For 16 crystals that contain tungsten I ran PW91 calculations in FLEUR MaX-R8.1 to get the densities of states near the Fermi level. The values are in the table. The structures are not relaxed at this level. I took them from a PBE relaxation done beforehand. I took the mean atomic mass from the formula, not from the calculations.

| crystal | structure | DOS within 0.2 eV of the Fermi level (states/eV per atom) | mean atomic mass (u) |
|---|---|---|---|
| TiW | CsCl type | 1.7 | 115.9 |
| Ta7W | Im-3m | 1.2 | 181.3 |
| Co3Ni2W2 | I4mm | 1.1 | 94.6 |
| WSi2 | fluorite | 0.8 | 80.0 |
| TiWSe2 | P-3m1 | 0.7 | 97.4 |
| HfWO4 | P4/mmm | 0.7 | 71.1 |
| VWSi2 | Pmm2 | 0.6 | 72.7 |
| PtIrW2 | Pmm2 | 0.5 | 188.7 |
| TiNbW2Si4 | Pmm2 | 0.5 | 77.6 |
| ZrHfW4 | F-43m | 0.4 | 167.5 |
| CrW3N4 | R-3m | 0.4 | 82.4 |
| Nb4WC5 | R-3m | 0.4 | 61.6 |
| TaWC2 | P4/mmm | 0.4 | 97.2 |
| WC | wurtzite | 0.3 | 97.9 |
| TaWCN | Pmm2 | 0.1 | 97.7 |
| WSi2 | I4/mmm | 0.1 | 80.0 |

There is no clear trend linking the density of states near the Fermi level to the mean atomic mass across these rows. Taking only the 3 crystals that contain titanium, I get a mean density of states near the Fermi level of 1.0 states/eV per atom. The others give 0.5 states/eV per atom.